The values in the table are computed ones: the lattice parameter a and minimum optical phonon frequency of 7 crystals with the half-Heusler structure, from PET-OMat-S+D3(BJ) runs in UPET.

| crystal | a (Å) | min. optical phonon at Γ (cm⁻¹) |
|---|---|---|
| VCoSi | 5.363 | 313.6 |
| TiPtSi | 5.831 | 265.8 |
| TiNiSn | 5.871 | 230.2 |
| HfNiSn | 6.044 | 175.6 |
| ZrNiSn | 6.068 | 202.7 |
| ZrPtGe | 6.145 | 177.5 |
| NbRuBi | 6.260 | 162.9 |

A lower minimum optical phonon frequency is usually found in the crystals with a larger lattice parameter a, although not in every case. Compare ZrNiSn with HfNiSn. Although ZrNiSn has a larger lattice parameter a (6.068 Å versus 6.044 Å), its minimum optical phonon frequency is higher (202.7 cm⁻¹ versus 175.6 cm⁻¹).